**Table of defect formation energy and maximum shift of a host atom: selenium interstitials**

For 10 selenium interstitials, defect formation energy and maximum shift of a host atom were calculated with PBE+D3(BJ) in GPAW, and the table gives the results.

```
crystal    crystal structure                                                                       defect  defect formation energy (eV)  max. shift of a host atom (Å)
ZrTiSe2S2               P3m1    Se interstitial, −3% biaxial strain in the (0001) plane, cell of 25 atoms                         2.345                          0.323
Al4SeS3                 P3m1                                            Se interstitial, cell of 33 atoms                        -0.220                          0.889
Ga2TeSe                P-6m2                                            Se interstitial, cell of 33 atoms                         1.554                          0.900
GaSe                P6_3/mmc                                            Se interstitial, cell of 33 atoms                         1.986                          0.940
WMoSe2S2               P-6m2                                            Se interstitial, cell of 25 atoms                         3.680                          0.974
Mo2SeS3                 P3m1                                            Se interstitial, cell of 25 atoms                         3.357                          0.985
Ga3InSe4                P3m1                                            Se interstitial, cell of 33 atoms                         0.504                          1.212
In2SeS                 P-6m2  Se interstitial, +0.8% biaxial strain in the (0001) plane, cell of 33 atoms                         1.592                          1.350
SeS2                      C2                                            Se interstitial, cell of 25 atoms                         1.033                          1.571
CuSe                  P4/nmm                                            Se interstitial, cell of 33 atoms                         0.960                          2.178
```

Knowing the defect formation energy of a crystal here says little about its maximum shift of a host atom. The defect formation energy is highest for the Se interstitial in WMoSe2S2 and lowest for the Se interstitial in Al4SeS3. The defects are neutral, and their energies are for atoms exchanged with the pure elements.